Collected here are 7 crystals that contain ruthenium together with their formation energy and net spin moment per atom, as calculated in GPAW with PBEsol. The column with the mean atomic mass comes from the formula of each crystal, not from the calculations.

<table>
<tr><th>crystal</th><th>structure</th><th>mean atomic mass (u)</th><th>formation energy (eV/atom)</th><th>net moment per atom (μB)</th></tr>
<tr><td>Ru4SiGe</td><td>P-6m2</td><td>84</td><td>−0.049</td><td>0.2</td></tr>
<tr><td>BaSrRuO4</td><td>I4mm</td><td>56</td><td>−2.136</td><td>0.1</td></tr>
<tr><td>FeRuSb2O6</td><td>R3</td><td>50</td><td>−1.071</td><td>0.4</td></tr>
<tr><td>HfRuSn2O6</td><td>C2/m</td><td>61</td><td>−1.722</td><td>0.2</td></tr>
<tr><td>MnCo2Ni4Ru</td><td>P-4m2</td><td>64</td><td>0.060</td><td>1.0</td></tr>
<tr><td>CoNiRhRu</td><td>Pm</td><td>80</td><td>0.105</td><td>0.6</td></tr>
<tr><td>HfTi2RuO8</td><td>C2/m</td><td>42</td><td>−2.623</td><td>0.2</td></tr>
</table>

The net spin moment per atom ranges from 0.1 μB for BaSrRuO4 up to 1.0 μB for MnCo2Ni4Ru. The net spin moment per atom and the formation energy largely go together: a larger net spin moment per atom usually comes with a higher formation energy. FeRuSb2O6 and Ru4SiGe provide a counterexample. The net spin moment per atom of FeRuSb2O6 is larger (0.4 μB against 0.2 μB), but the formation energy of FeRuSb2O6 is lower (−1.071 eV/atom against −0.049 eV/atom).